### Calculated minimum optical phonon frequency, maximum zone-centre phonon frequency without LO shift, Young's modulus and Debye temperature for crystals that contain vanadium

Here we collect 7 crystals that contain vanadium and list their minimum optical phonon frequency, maximum zone-centre phonon frequency without LO shift, Young's modulus and Debye temperature. All values were calculated with MACE-MPA-0, using MACE 0.3.16.

\begin{tabular}{lrrrrr}
\hline
crystal & structure & min. optical phonon at Γ (cm⁻¹) & max. phonon at Γ, no LO shift (cm⁻¹) & Young's modulus (GPa) & elastic Debye temperature (K) \\
\hline
VNiAs2 & Pmn2\_1 & 82.87 & 243.2 & 151.4 & 386.71 \\
VWO5 & Pmn2\_1 & 34.74 & 821.0 & 143.2 & 438.68 \\
HfVO4 & Pc & 51.44 & 656.6 & 178.0 & 450.27 \\
NbVNi6 & C2/m & 133.98 & 247.6 & 255.4 & 491.25 \\
V3CN2 & Amm2 & 32.87 & 626.4 & 210.6 & 588.30 \\
Nb2VCN2 & Immm & 55.52 & 647.6 & 299.3 & 602.29 \\
VH2 & fluorite & 1162.68 & 1332.2 & 199.6 & 724.21 \\
\hline
\end{tabular}

On the whole, Debye temperature and Young's modulus move in the same direction here. Crystals with a higher Debye temperature mostly show a higher Young's modulus. A counterexample is VH2, which has a higher Debye temperature than NbVNi6 (724.21 K against 491.25 K) and still a Young's modulus that is lower (199.6 GPa against 255.4 GPa). If we sort the table by Young's modulus, Nb2VCN2 comes out on top with 299.3 GPa and VWO5 at the bottom with 143.2 GPa.